Results for crystals that contain scandium: density, shear modulus, formation energy and Poisson's ratio

For 9 crystals that contain scandium, we calculated density, shear modulus, formation energy and Poisson's ratio with PET-OMAD-S+D3(BJ) as implemented in UPET, and the results are collected below.

<table>
<tr><th>crystal</th><th>structure</th><th>density (g/cm³)</th><th>shear modulus (GPa)</th><th>formation energy (eV/atom)</th><th>Poisson's ratio</th></tr>
<tr><td>ScAl4GaN6</td><td>Cm</td><td>3.9</td><td>87.3</td><td>−1.4132</td><td>0.299</td></tr>
<tr><td>Y2ScGaN4</td><td>P2/m</td><td>6.0</td><td>103.3</td><td>−1.5370</td><td>0.258</td></tr>
<tr><td>ScSbSe3</td><td>R3m</td><td>5.7</td><td>25.9</td><td>−0.9504</td><td>0.249</td></tr>
<tr><td>Y2ScGaN4</td><td>R-3m</td><td>6.1</td><td>85.8</td><td>−1.5692</td><td>0.302</td></tr>
<tr><td>Sc2GaIn3N6</td><td>C2/m</td><td>7.2</td><td>106.4</td><td>−0.7176</td><td>0.279</td></tr>
<tr><td>YSc2InN4</td><td>Cmmm</td><td>6.0</td><td>123.2</td><td>−1.5427</td><td>0.238</td></tr>
<tr><td>Sc5AlN6</td><td>P-6m2</td><td>3.8</td><td>77.6</td><td>−1.8947</td><td>0.307</td></tr>
<tr><td>YSc5GaN7</td><td>Cm</td><td>5.1</td><td>138.7</td><td>−1.8703</td><td>0.215</td></tr>
<tr><td>Sc2Al3GaN6</td><td>Cm</td><td>4.8</td><td>175.5</td><td>−1.4337</td><td>0.194</td></tr>
</table>

As a rule, crystals with a higher shear modulus here have a lower Poisson's ratio, though not every pair follows it. The tendency does not hold for ScAl4GaN6 and ScSbSe3. The shear modulus is 87.3 GPa for ScAl4GaN6 and 25.9 GPa for ScSbSe3, while the Poisson's ratio is 0.299 and 0.249 respectively, so the Poisson's ratio of ScAl4GaN6 is higher. The highest shear modulus in the table belongs to Sc2Al3GaN6 (175.5 GPa), the lowest to ScSbSe3 (25.9 GPa).

Not every crystal in this list is known to be makeable, and some exist only on paper. Calculations of this kind cannot settle that.